We look at 12 crystals that contain scandium. The table gives their density, band gap and volume per atom. The values were calculated in Quantum ESPRESSO 7.5 with PBE. The mean atomic mass is not a calculated result. It follows from the formula.

```json
[
  {"crystal": "ScAl3N4", "structure": "Pm", "mean atomic mass (u)": 22.74, "density (g/cm³)": 3.264, "band gap (eV)": 3.480, "volume per atom (Å³)": 11.568},
  {"crystal": "Sc2AlGaO6", "structure": "P-6m2", "mean atomic mass (u)": 28.26, "density (g/cm³)": 4.271, "band gap (eV)": 3.045, "volume per atom (Å³)": 10.986},
  {"crystal": "ScInSi2O7", "structure": "C2", "mean atomic mass (u)": 29.81, "density (g/cm³)": 4.098, "band gap (eV)": 3.494, "volume per atom (Å³)": 12.080},
  {"crystal": "Sc3GaN4", "structure": "Pm", "mean atomic mass (u)": 32.58, "density (g/cm³)": 4.152, "band gap (eV)": 1.185, "volume per atom (Å³)": 13.029},
  {"crystal": "ScAl2", "structure": "cubic Laves", "mean atomic mass (u)": 32.97, "density (g/cm³)": 3.018, "band gap (eV)": 0.000, "volume per atom (Å³)": 18.144},
  {"crystal": "Sc2GaN3", "structure": "P3m1", "mean atomic mass (u)": 33.61, "density (g/cm³)": 4.118, "band gap (eV)": 2.003, "volume per atom (Å³)": 13.554},
  {"crystal": "ScZn2Ga3O8", "structure": "R-3m", "mean atomic mass (u)": 36.63, "density (g/cm³)": 5.459, "band gap (eV)": 2.441, "volume per atom (Å³)": 11.144},
  {"crystal": "ScHfB4", "structure": "Pmmm", "mean atomic mass (u)": 44.45, "density (g/cm³)": 7.395, "band gap (eV)": 0.000, "volume per atom (Å³)": 9.981},
  {"crystal": "ScTaSn2O6", "structure": "Pmm2", "mean atomic mass (u)": 55.93, "density (g/cm³)": 6.455, "band gap (eV)": 1.687, "volume per atom (Å³)": 14.388},
  {"crystal": "Sc5NiSb3", "structure": "P6_3/mcm", "mean atomic mass (u)": 72.08, "density (g/cm³)": 5.645, "band gap (eV)": 0.000, "volume per atom (Å³)": 21.204},
  {"crystal": "ScTaPb2S6", "structure": "C2/m", "mean atomic mass (u)": 83.27, "density (g/cm³)": 5.979, "band gap (eV)": 0.702, "volume per atom (Å³)": 23.127},
  {"crystal": "YScSb4", "structure": "Amm2", "mean atomic mass (u)": 103.48, "density (g/cm³)": 6.587, "band gap (eV)": 0.000, "volume per atom (Å³)": 26.088}
]
```

The volume per atom ranges from 9.981 Å³ for ScHfB4 to 26.088 Å³ for YScSb4. As a rule, the mean atomic mass is higher in the crystals whose volume per atom is larger. The rule is not strict.

Not every pair follows the trend. Take ScInSi2O7 and ScHfB4, with a volume per atom of 12.080 Å³ and 9.981 Å³. The mean atomic mass values are 29.81 u and 44.45 u. So the mean atomic mass of ScInSi2O7 is lower, against the trend. On average, the volume per atom is 12.149 Å³ for the crystals that contain oxygen, of which there are 4. It is 17.087 Å³ for the rest. With PBE, volumes usually come out slightly too large, and densities slightly too low.